Point defects in crystals that contain germanium: gap between filled and empty levels and maximum atomic spin moment

The values below are calculated with r2SCAN in GPAW 26.7.0 and cover the gap between filled and empty levels and maximum atomic spin moment of 10 point defects in crystals that contain germanium. All crystal structures are relaxed beforehand with PBEsol.

```
crystal   crystal structure                                      defect  gap between filled and empty levels (eV)  max. spin moment of an atom (μB)
Rb2GeS3                C2/m                                    16.7% Br                                     0.541                             0.178
Zr3GeO8               I-42m                  In-doped, cell of 24 atoms                                     0.000                             0.060
SiGe5N8                 I-4  Ge vacancy (site 2 of 2), cell of 27 atoms                                     0.631                             0.296
Si3Ge3N8               R-3m  Ge vacancy (4-fold site), cell of 27 atoms                                     0.000                             0.274
GeO2               P4_12_12                                    12.5% Ga                                     0.035                             0.134
GeSiC2                  R3m            C interstitial, cell of 29 atoms                                     0.334                             0.258
Ge3N4                 I-43d                Ge vacancy, cell of 27 atoms                                     0.653                             0.295
K2GeAs2                Ibam                As vacancy, cell of 29 atoms                                     0.371                             0.083
Ge2Se3S                  C2                   V-doped, cell of 36 atoms                                     0.865                             0.990
ZnGeN2                 P3m1         Zn-on-Ge antisite, cell of 36 atoms                                     0.000                             0.000
```

The largest maximum atomic spin moment belongs to V-doped Ge2Se3S, with 0.990 μB. At the other end, the maximum atomic spin moment of the Zn-on-Ge antisite in ZnGeN2 is smallest, with 0.000 μB. Crystals with a larger maximum atomic spin moment tend to have a larger gap between filled and empty levels as well, although the trend is not strict. The Ge vacancy in Si3Ge3N8 departs from this trend: its maximum atomic spin moment is larger than that of the As vacancy in K2GeAs2 (0.274 μB against 0.083 μB), yet its gap between filled and empty levels is smaller (0.000 eV against 0.371 eV).